### Crystals with the Heusler structure: density and mean nearest-neighbour distance

The table below lists the density and mean nearest-neighbour distance of 8 crystals with the Heusler structure, calculated with EAM in LAMMPS.

<table>
<tr><th>crystal</th><th>density (g/cm³)</th><th>mean nearest-neighbour distance (Å)</th></tr>
<tr><td>CoAg2Pb</td><td>10.647</td><td>2.901</td></tr>
<tr><td>TaWMo2</td><td>14.206</td><td>2.765</td></tr>
<tr><td>CuAgAu2</td><td>14.814</td><td>2.740</td></tr>
<tr><td>Ta2CoMo</td><td>13.559</td><td>2.739</td></tr>
<tr><td>ZrAlCu2</td><td>6.685</td><td>2.705</td></tr>
<tr><td>CoW2Mo</td><td>14.415</td><td>2.694</td></tr>
<tr><td>TaAlCo2</td><td>9.857</td><td>2.612</td></tr>
<tr><td>TiNi2Pt</td><td>11.373</td><td>2.576</td></tr>
</table>

The largest mean nearest-neighbour distance in the table belongs to CoAg2Pb, with 2.901 Å. The smallest belongs to TiNi2Pt, with 2.576 Å. Knowing the density of a crystal in this table says little about its mean nearest-neighbour distance.